**Computed values for crystals that contain cadmium: band gap, density and mean nearest-neighbour distance**

I calculated the band gap, density and mean nearest-neighbour distance of 14 crystals that contain cadmium with r2SCAN-L, using VASP, and put the results in the table below. I didn't compute the mean atomic mass. It is simply worked out from the formula.

| crystal | structure | band gap (eV) | mean atomic mass (u) | density (g/cm³) | mean nearest-neighbour distance (Å) |
|---|---|---|---|---|---|
| Mg4CdSe3S2 | I-4m2 | 2.450 | 51.1 | 3.4 | 2.5063 |
| ZnAlCdAgS4 | I-4 | 1.858 | 55.1 | 4.2 | 2.3403 |
| AlCd2AgS4 | I-42m | 1.565 | 61.0 | 4.3 | 2.3682 |
| CdGeP2 | I-42d | 0.990 | 61.7 | 4.5 | 2.4013 |
| Sc2CdO4 | R3m | 2.403 | 38.0 | 4.7 | 2.0923 |
| Zn4CdSe3S2 | I-4m2 | 1.521 | 67.5 | 5.0 | 2.4182 |
| Cd3TeS2 | P3m1 | 0.194 | 88.2 | 5.1 | 2.5977 |
| Ga2CdGeAs4 | I-42m | 0.200 | 78.0 | 5.3 | 2.4806 |
| MgCdSe2 | P-3m1 | 1.066 | 73.7 | 5.6 | 2.7867 |
| CdCu2SnSe4 | I-42m | 0.000 | 84.3 | 5.6 | 2.4832 |
| CdCuAgGeTe4 | I-4 | 0.000 | 108.4 | 5.8 | 2.6460 |
| Ga2CdPbAs4 | I-42m | 0.000 | 94.8 | 6.0 | 2.5394 |
| CdO | rock salt | 0.000 | 64.2 | 8.0 | 2.3703 |
| Cd4CuPt | P4/mmm | 0.000 | 118.0 | 9.1 | 2.7414 |

The mean band gap is 0.000 eV among the 3 crystals that contain copper, against 1.113 eV among those that don't. I see a tendency for a larger band gap to come with a lower density, with a few entries that don't follow it. It doesn't hold for every pair. For MgCdSe2 I get a band gap of 1.066 eV and a density of 5.6 g/cm³, for Cd3TeS2 a band gap of 0.194 eV and a density of 5.1 g/cm³, so MgCdSe2 has the larger band gap but its density is higher.